**Films with (11-20) faces: surface energy, work function and density of states near the Fermi level**

What follows is a table of surface energy, work function and density of states near the Fermi level for 11 films with (11-20) faces, all of it calculated with LDA in VASP 6.6.1.

```
crystal	crystal structure	film	surface energy (J/m²)	work function (eV)	DOS within 0.2 eV of the Fermi level (states/eV per atom)
CrCuSe2(11-20)	R3m	5.5 Å	0.7	5.1	0.51
CdSnTe2(11-20)	R-3m	6.5 Å	0.5	4.8	0.34
NiCu3(11-20)	R-3m	7.4 Å	2.4	4.7	0.67
NiSnSb2(11-20)	R3m	6.3 Å	0.4	4.7	0.71
AuSn(11-20)	NiAs type	6.5 Å	0.9	4.6	0.69
ZnCu(11-20)	R-3m	5.2 Å	1.6	4.6	0.33
TaNbC2(11-20)	P-6m2	11.0 Å	2.6	4.3	0.33
TiTaNbC3(11-20)	P3m1	7.7 Å	3.9	4.2	0.37
Hf3TiC4(11-20)	R-3m	4.8 Å	4.1	4.0	0.49
MgAg(11-20)	R-3m	6.0 Å	1.0	3.8	0.39
Ti3NbN4(11-20)	R-3m	7.4 Å	3.1	3.6	0.55
```

As a rule of thumb, the surface energy and the work function pull in opposite directions here: where the surface energy is higher, the work function tends to be smaller. The rule does not hold for TaNbC2(11-20) compared with MgAg(11-20). Its surface energy is higher (2.6 J/m² versus 1.0 J/m²), but its work function is larger (4.3 eV versus 3.8 eV).

I found another exception in CrCuSe2(11-20) and NiSnSb2(11-20). Although CrCuSe2(11-20) has the higher surface energy of the two, 0.7 J/m² versus 0.4 J/m², its work function is larger: 5.1 eV against 4.7 eV for NiSnSb2(11-20). If I sort the table by surface energy, Hf3TiC4(11-20) comes out on top at 4.1 J/m² and NiSnSb2(11-20) at the bottom at 0.4 J/m². Splitting the table in two, I get a mean surface energy of 3.7 J/m² for the 3 crystals that contain titanium and of 1.3 J/m² for the rest.